## Computed values for phosphorus-doped crystals: distance to the site's neighbours and maximum gap near the Fermi level

The distance to the site's neighbours and maximum gap near the Fermi level of 6 phosphorus-doped crystals are shown below. They were computed with VASP at the PBEsol level.

```
crystal,crystal structure,defect,mean distance to neighbours (Å),max. gap near the Fermi level (eV)
La4Se3O4,Amm2,"P-doped, cell of 33 atoms",3.26,0.240
SnS2,Fd-3m,"P-doped, cell of 24 atoms",2.59,0.317
Si7Ge,R3m,"P-doped, cell of 32 atoms",2.34,0.325
Al2SbAs,P-4m2,"P-doped, cell of 32 atoms",2.42,0.610
GaN,zinc blende,"P-doped, cell of 32 atoms",2.22,1.270
Al3InN4,P-43m,"P-doped, cell of 32 atoms",2.27,1.373
```

Of the crystals in the table, P-doped La4Se3O4 has the largest distance to the site's neighbours, at 3.26 Å. P-doped GaN has the smallest, at 2.22 Å. The distance to the site's neighbours and the maximum gap near the Fermi level tend to move in opposite directions. A larger distance to the site's neighbours usually goes with a smaller maximum gap near the Fermi level. Compare P-doped Al2SbAs and P-doped Si7Ge. The distance to the site's neighbours is 2.42 Å for P-doped Al2SbAs and 2.34 Å for P-doped Si7Ge. The maximum gap near the Fermi level is 0.610 eV for P-doped Al2SbAs and 0.325 eV for P-doped Si7Ge. So P-doped Al2SbAs has the larger distance to the site's neighbours but the larger maximum gap near the Fermi level.